### Maximum zone-centre phonon frequency without LO shift, density of states near the Fermi level, minimum optical phonon frequency and density of crystals that contain scandium

This table contains calculated values of maximum zone-centre phonon frequency without LO shift, density of states near the Fermi level, minimum optical phonon frequency and density for 12 crystals that contain scandium. The calculations used r2SCAN and were carried out in the unnamed code.

| crystal | max. phonon at Γ, no LO shift (cm⁻¹) | DOS within 0.2 eV of the Fermi level (states/eV per atom) | min. optical phonon at Γ (cm⁻¹) | density (g/cm³) |
|---|---|---|---|---|
| ScAl3C3 (P-6m2) | 726.92 | 0.49 | 109 | 2.858 |
| YSc3N (Pm-3m) | 274.14 | 1.75 | 161 | 3.939 |
| Sc3InB (Pm-3m) | 460.38 | 0.79 | 119 | 4.216 |
| ScGa3C3 (P-6m2) | 609.07 | 0.55 | 63 | 4.937 |
| ScIn3C3 (P-6m2) | 530.34 | 0.65 | 56 | 5.646 |
| Sc3Tl (Cu3Au type) | 228.64 | 1.96 | 117 | 6.087 |
| ScNi2 (cubic Laves) | 330.45 | 0.69 | 122 | 6.717 |
| Sc3HfN4 (Pm-3m) | 549.08 | 0.14 | 198 | 6.747 |
| LiSc2Ir (Heusler) | 399.71 | 0.61 | 149 | 6.933 |
| LaScPb (I4/mmm) | 201.41 | 1.42 | 55 | 7.129 |
| ScVMo2 (P2/m) | 296.61 | 0.92 | 114 | 7.424 |
| ScTaMnCo (P4mm) | 292.70 | 0.36 | 117 | 9.659 |

Of all entries, Sc3Tl has the highest density of states near the Fermi level, 1.96 states/eV per atom, and Sc3HfN4 the lowest, 0.14 states/eV per atom. Density of states near the Fermi level and maximum zone-centre phonon frequency without LO shift tend to move in opposite directions in this table. The tendency does not hold for Sc3InB compared with ScTaMnCo. Although the density of states near the Fermi level of Sc3InB is higher (0.79 states/eV per atom against 0.36 states/eV per atom), its maximum zone-centre phonon frequency without LO shift, 460.38 cm⁻¹, is higher than the 292.70 cm⁻¹ of ScTaMnCo.